Values of maximum zone-centre phonon frequency without LO shift, band gap and minimum optical phonon frequency for crystals of space group Cm that contain sulfur

We calculated the maximum zone-centre phonon frequency without LO shift, band gap and minimum optical phonon frequency of 7 crystals of space group Cm that contain sulfur with PBEsol, using VASP, and collected the results in this table.

\begin{tabular}{lrrr}
\hline
crystal & max. phonon at Γ, no LO shift (cm⁻¹) & band gap (eV) & min. optical phonon at Γ (cm⁻¹) \\
\hline
Bi3SbTe3S3 & 228 & 0.62 & 35.5 \\
Sb4Te3S3 & 247 & 0.00 & 24.6 \\
Mg4Te3S & 309 & 1.81 & 37.5 \\
Ga2Se2S & 324 & 0.50 & 43.5 \\
MgZn2CdS4 & 361 & 1.91 & 50.4 \\
Sc2GaInS6 & 404 & 1.40 & 57.7 \\
Ag2HgSiTe3S & 499 & 0.31 & 23.3 \\
\hline
\end{tabular}

MgZn2CdS4 comes out on top for band gap with 1.91 eV, while Sb4Te3S3 sits at the bottom with 0.00 eV. There is a general tendency here: the band gap is mostly larger where the minimum optical phonon frequency is higher. Not every pair fits. The minimum optical phonon frequency of Sb4Te3S3 is higher than that of Ag2HgSiTe3S (24.6 cm⁻¹ against 23.3 cm⁻¹), and still the band gap of Sb4Te3S3 is smaller (0.00 eV against 0.31 eV). Some of these crystals exist only on paper, and calculations of this kind can't say whether all of them can be made.